Crystals that contain arsenic: elastic constant C11 and minimum optical phonon frequency

The table below lists elastic constant C11 and minimum optical phonon frequency for 8 crystals that contain arsenic, calculated with PET-OMat-S in UPET 0.3.1. Unlike the other columns, mean atomic mass follows from the formula alone.

| crystal | structure | C11 (GPa) | mean atomic mass (u) | min. optical phonon at Γ (cm⁻¹) |
|---|---|---|---|---|
| Al4Ga4Sb5As3 | P3m1 | 93.2 | 76.27 | 25 |
| WAsO4 | I4_1/a | 296.6 | 53.79 | 32 |
| Al4In3As4P3 | R3m | 113.9 | 60.36 | 32 |
| KEuPt2As2 | P-3m1 | 111.0 | 121.84 | 41 |
| Ga2BSbAs2 | P3m1 | 134.1 | 70.31 | 53 |
| In2AsP | I-42d | 77.9 | 83.88 | 58 |
| AlBSbAs | R3m | 146.8 | 58.62 | 78 |
| AlGa2As2P | I-4m2 | 129.2 | 57.87 | 79 |

Mean atomic mass generally runs against elastic constant C11: crystals whose elastic constant C11 is higher mostly have a lower mean atomic mass. KEuPt2As2 and Al4Ga4Sb5As3 run against this tendency. KEuPt2As2 has the higher elastic constant C11, 111.0 GPa against 93.2 GPa, yet its mean atomic mass is higher: 121.84 u against 76.27 u.